The table lists minimum direct gaps for 10 crystals of three elements, calculated at the PBE+D3 level with PySCF. The underlying crystal structures were obtained by relaxation with PBE. The mean atomic mass requires no calculation beyond the formula.

```
crystal,structure,minimum direct gap (eV),mean atomic mass (u)
SrClF,P4/nmm,5.9,47.4
BaClF,P4/nmm,5.8,63.9
Si3SnO8,Immm,3.1,27.6
GaAlN2,Pmn2_1,2.6,31.2
La2TeO2,I4/mmm,2.2,87.5
AlGa3P4,P3m1,1.4,45.0
BaLiP,P-6m2,0.8,58.4
GaAlSb2,Pmn2_1,0.5,85.1
BaLiBi,P-6m2,0.4,117.8
Cs2SnI6,Fm-3m,0.2,127.3
```

The minimum direct gap is largest for SrClF, at 5.9 eV, and smallest for Cs2SnI6, at 0.2 eV. Where the minimum direct gap is larger, the mean atomic mass is usually lower. The trend does not hold for BaClF and AlGa3P4: with a larger minimum direct gap (5.8 eV against 1.4 eV), BaClF has a higher mean atomic mass (63.9 u against 45.0 u).